Each of the 6 point defects in crystals that contain chlorine below is given with its maximum atomic spin moment and gap between filled and empty levels. These were calculated with HSE06@PBE in GPAW 26.7.0. The structures were relaxed with LDA before these calculations.

| crystal | crystal structure | defect | max. spin moment of an atom (μB) | gap between filled and empty levels (eV) |
|---|---|---|---|---|
| BaCaCl2F2 | P4mm | Se-doped, cell of 24 atoms | 0.3 | 1.670 |
| Cs2SnCl6 | Fm-3m | Sn vacancy, cell of 35 atoms | 0.4 | 2.258 |
| CsICl2 | R-3m | Cl interstitial, cell of 33 atoms | 0.2 | 1.341 |
| CaLi6Cl8 | Fm-3m | Pb-doped, cell of 30 atoms | 0.2 | 1.337 |
| CsCl | Cmmm | Cl vacancy, −3% biaxial strain in the (110) plane, cell of 31 atoms | 0.0 | 0.880 |
| CaClF | P4/nmm | Cl vacancy, +0.75% biaxial strain in the (001) plane, cell of 23 atoms | 0.0 | 1.071 |

Where the maximum atomic spin moment is larger, the gap between filled and empty levels is mostly larger as well. At 2.258 eV, the gap between filled and empty levels of the Sn vacancy in Cs2SnCl6 is the largest here. The gap between filled and empty levels of the Cl vacancy in CsCl, 0.880 eV, is the smallest.